### Shear modulus, bulk modulus and volume per atom of crystals that contain molybdenum

We calculate the shear modulus, bulk modulus and volume per atom of 8 crystals that contain molybdenum. We use PBEsol and run the calculations in VASP. The table below shows the results.

```
crystal,shear modulus (GPa),bulk modulus (GPa),volume per atom (Å³)
TiMo2CN2 (P-6m2),237.32,345.61,9.8
NbMoN2 (Pmm2),208.26,358.28,10.3
NbMoN2 (P-6m2),156.70,354.54,10.3
VMoC (P3m1),153.65,261.19,11.4
Ta2Mo (Fmmm),72.14,227.87,16.8
TiMo2 (cubic Laves),67.34,207.93,16.5
TiMo (Cmmm),45.86,190.07,15.4
Cd6Mo (Fm-3m),40.10,86.55,20.9
```

- The table shows a trend. The volume per atom is usually smaller in crystals whose shear modulus is higher.
- An exception is Ta2Mo against TiMo: Ta2Mo has the higher shear modulus of the two (72.14 GPa against 45.86 GPa), yet its volume per atom of 16.8 Å³ is larger than that of TiMo (15.4 Å³).
- Group the crystals. Those that contain nitrogen (3 of them) average 10.1 Å³ in volume per atom. The remaining ones average 16.2 Å³.
- The volume per atom of Cd6Mo is 20.9 Å³. This is the largest value here. The smallest value belongs to TiMo2CN2, at 9.8 Å³.